### Calculated effective electron mass, band gap and effective hole mass: crystals that contain tin

The table below collects the effective electron mass, band gap and effective hole mass for 11 crystals that contain tin, computed with GLLB-SC in GPAW. Before any of these calculations, the crystal structures had been relaxed with r2SCAN, which is another method. One column doesn't come from the calculations at all. The mean atomic mass follows directly from each formula.

```
crystal           structure  electron mass (mₑ)  mean atomic mass (u)  band gap (eV)  hole mass (mₑ)
BaSrSn         half-Heusler               0.863                 114.6          1.030            0.65
ZrSnSe4                 I-4               0.620                  87.6          1.964            0.93
SnPbCl2F2              P4mm               0.498                  72.5          4.450            1.21
GeSnS4                  I-4               0.451                  53.3          3.841            0.75
SnPbI2F2               P4mm               0.423                 103.0          3.179            1.17
Si3Sn2C                P321               0.394                  55.6          0.857            0.41
GeSnN2                 Ima2               0.288                  54.8          1.420            0.60
Si8GeSn3                 C2               0.285                  54.5          0.648            0.17
Si4GeSn              C222_1               0.279                  50.6          0.791            0.18
ZrZn4SiGeSnN8            P1               0.277                  42.8          3.062            0.67
MgSnSe3                 R-3               0.102                  76.0          1.088            0.71
```

As a rough rule in this table, a larger band gap goes along with a larger effective hole mass, with some exceptions. One exception is GeSnS4 against ZrSnSe4: GeSnS4 has the larger band gap (3.841 eV against 1.964 eV), yet its effective hole mass is smaller, 0.75 mₑ against 0.93 mₑ.